# Computed Fermi velocity, formation energy and volume per atom across crystals of two elements

For this screening we calculated the Fermi velocity, formation energy and volume per atom of 7 crystals of two elements using PBE as implemented in VASP, and the results are collected in the table.

| crystal | mean Fermi velocity (×10⁵ m/s) | formation energy (eV/atom) | volume per atom (Å³) |
|---|---|---|---|
| NaS (zinc blende) | 1.166 | −0.078 | 31.91 |
| CuIr (Cmmm) | 4.101 | 0.179 | 13.74 |
| WMo3 (P4/mmm) | 4.703 | −0.008 | 15.89 |
| CdAs (wurtzite) | 6.164 | 0.182 | 27.54 |
| SnPb3 (R3m) | 7.277 | 0.205 | 42.20 |
| Mg2Ni (antifluorite) | 7.556 | 0.038 | 19.28 |
| InCu (P3m1) | 8.817 | 0.210 | 19.21 |

InCu stands out with the highest Fermi velocity in the table (8.817 ×10⁵ m/s), and NaS has the lowest Fermi velocity (1.166 ×10⁵ m/s). Crystals with a higher Fermi velocity mostly have a higher formation energy as well, though the trend is not strict. Not every crystal fits, though. Mg2Ni has a Fermi velocity of 7.556 ×10⁵ m/s against 6.164 ×10⁵ m/s for CdAs, but its formation energy, at 0.038 eV/atom, is lower than the 0.182 eV/atom of CdAs.

Volumes from PBE tend to be a little larger than measured ones, which makes the densities slightly too low.